Young's modulus, density, transverse speed of sound and Poisson's ratio of elemental crystals

Calculations with MEAM, performed in LAMMPS, provide the Young's modulus, density, transverse speed of sound and Poisson's ratio of the 18 elemental crystals gathered in the following table.

```
crystal  structure  Young's modulus (GPa)  density (g/cm³)  transverse speed of sound (km/s)  Poisson's ratio
C         P6_3/mmc                  732.1              3.5                              9.18           0.2251
Pd             hcp                  145.3             12.0                              2.10           0.3755
Y              hcp                   59.2              4.5                              2.28           0.2806
Co           Fd-3m                  227.7              8.5                              3.22           0.2908
Mg             fcc                   47.1              1.7                              3.24           0.2866
Al             fcc                   78.5              2.7                              3.29           0.3356
Al             hcp                   84.8              2.7                              3.46           0.3189
Pt             hcp                  207.4             21.5                              1.87           0.3799
Pd        P6_3/mmc                  142.6             12.0                              2.08           0.3785
Zr             fcc                  106.3              6.5                              2.49           0.3148
Co             fcc                  230.2              8.8                              3.16           0.3029
C          diamond                  717.5              3.5                              9.06           0.2311
Ir             fcc                  561.7             22.5                              3.16           0.2482
Si        P6_3/mmc                  202.6              2.3                              6.12           0.1656
Al        P6_3/mmc                   82.2              2.7                              3.39           0.3264
Fe             bcc                  221.9              7.9                              3.32           0.2855
Pd             fcc                  137.6             12.0                              2.03           0.3830
Co             bcc                  209.6              8.8                              2.99           0.3226
```

At one end of the range stands Pd (fcc), with a Poisson's ratio of 0.3830, and at the other Si, with 0.1656. A higher transverse speed of sound generally goes along with a lower Poisson's ratio in this set.

Among the departures from this tendency is Al (P6_3/mmc). Its transverse speed of sound of 3.39 km/s exceeds the 2.28 km/s of Y, whereas its Poisson's ratio (0.3264) is higher than the 0.2806 found for Y. The mean Poisson's ratio is 0.3790 among the 3 crystals that contain palladium and 0.2876 among the remaining ones.